Volume per atom, density and formation energy of crystals of space group R-3m

This table gives 11 crystals of space group R-3m with their volume per atom, density and formation energy, calculated in UPET 0.3.1 with PET-OMat-S+D3(BJ). Mean atomic mass is not a calculated result. It follows from the formula.

| crystal | volume per atom (Å³) | mean atomic mass (u) | density (g/cm³) | formation energy (eV/atom) |
|---|---|---|---|---|
| Bi2Te3 | 33.8 | 160.15 | 7.857 | -0.2236 |
| CsPt2S3 | 25.1 | 103.21 | 6.823 | -0.7450 |
| InBi3S6 | 24.6 | 93.41 | 6.297 | -0.5144 |
| CdBr2 | 29.2 | 90.74 | 5.160 | -1.1202 |
| InP | 25.7 | 72.90 | 4.710 | -0.1088 |
| InCuCl4 | 22.8 | 53.36 | 3.893 | -0.8922 |
| Sc4C3 | 15.7 | 30.84 | 3.266 | -0.3772 |
| BP | 11.5 | 20.89 | 3.027 | -0.3718 |
| Na2BrCl | 23.6 | 40.33 | 2.835 | -1.9510 |
| AlP | 20.8 | 28.98 | 2.316 | -0.3030 |
| Li2HCl | 12.3 | 12.58 | 1.703 | -1.1954 |

Density spans from 1.703 g/cm³ for Li2HCl to 7.857 g/cm³ for Bi2Te3. Crystals with a higher density mostly have a higher mean atomic mass, with some exceptions.

Compare Sc4C3 and Na2BrCl. Sc4C3 has a higher density (3.266 g/cm³ vs 2.835 g/cm³), but its mean atomic mass is lower: 30.84 u vs 40.33 u. Volume per atom: 23.6 Å³ for Na2BrCl, 15.7 Å³ for Sc4C3. Because of this, Na2BrCl is less dense than Sc4C3 even though its atoms are heavier.